### Computed density and volume per atom of crystals of space group P-3m1 that contain hydrogen

For 6 crystals of space group P-3m1 that contain hydrogen I computed density and volume per atom at the r2SCAN level in VASP. The table gives the values.

| crystal | density (g/cm³) | volume per atom (Å³) |
|---|---|---|
| Rb3H | 1.91 | 55.8 |
| SrAl2H2 | 2.85 | 16.7 |
| Nb2H3 | 7.18 | 8.7 |
| Y2GeH2 | 4.73 | 17.7 |
| La2H3 | 5.69 | 16.4 |
| Ti3H2 | 4.48 | 10.8 |

In most cases a larger volume per atom goes along with a lower density. An exception is Y2GeH2: its volume per atom (17.7 Å³) is larger than that of SrAl2H2 (16.7 Å³), yet its density (4.73 g/cm³) is higher than that of SrAl2H2 (2.85 g/cm³). I find Y2GeH2 denser than SrAl2H2 despite its larger volume per atom. The mean atomic mass explains it: 50 u against 29 u. Density is mean atomic mass over volume per atom, so the heavier atoms of Y2GeH2 more than make up for the extra space. The largest volume per atom in the table belongs to Rb3H (55.8 Å³), the smallest to Nb2H3 (8.7 Å³). I obtain almost equal volumes per atom for SrAl2H2 and La2H3, 16.7 Å³ and 16.4 Å³, yet a density of 2.85 g/cm³ for SrAl2H2 and 5.69 g/cm³ for La2H3.